## Calculated lattice parameter a and minimum direct gap of crystals of space group I4mm that contain oxygen

The lattice parameter a and minimum direct gap given below for 9 crystals of space group I4mm that contain oxygen were obtained from optB88-vdW calculations performed with SIESTA 5.4.2. The mean atomic mass listed in the table is not a calculated quantity but follows directly from the chemical formula.

| crystal | a (Å) | mean atomic mass (u) | minimum direct gap (eV) |
|---|---|---|---|
| ZnPb3O4 | 5.793 | 94 | 1.87 |
| WSnO5 | 5.378 | 55 | 1.78 |
| TaSbO5 | 5.380 | 55 | 1.40 |
| ZrWO5 | 5.358 | 51 | 1.32 |
| Ca4BiPO | 4.592 | 59 | 1.27 |
| TaNbO5 | 5.297 | 51 | 1.21 |
| HfMoO5 | 5.322 | 51 | 0.87 |
| TiWO5 | 5.185 | 45 | 0.70 |
| TaVO5 | 5.147 | 45 | 0.16 |

The mean atomic mass and the minimum direct gap are positively correlated in this set, in that a higher mean atomic mass usually goes together with a larger minimum direct gap. Ca4BiPO and WSnO5 provide a counterexample. The mean atomic mass of Ca4BiPO is higher (59 u against 55 u), but the minimum direct gap of Ca4BiPO is smaller (1.27 eV against 1.78 eV). The minimum direct gap ranges from 0.16 eV for TaVO5 to 1.87 eV for ZnPb3O4.